## Crystals of space group Pmm2: lattice parameter a, density and formation energy

The table below lists the lattice parameter a, density and formation energy of 7 crystals of space group Pmm2, calculated with PBEsol+D3(BJ) in VASP.

| crystal | a (Å) | density (g/cm³) | formation energy (eV/atom) |
|---|---|---|---|
| Ge7Pb | 4.06 | 6.08 | 0.13 |
| GaInSbN | 3.25 | 6.62 | 0.05 |
| Ge7Sn | 4.06 | 5.45 | 0.03 |
| SiGe7 | 3.97 | 5.04 | 0.01 |
| GaInSbP | 4.14 | 5.38 | -0.07 |
| Al4As3P | 3.95 | 3.48 | -0.40 |
| InCuSeS | 3.95 | 5.53 | -0.44 |

The lattice parameter a ranges from 3.25 Å for GaInSbN to 4.14 Å for GaInSbP. The density and the lattice parameter a show no clear relation in this table.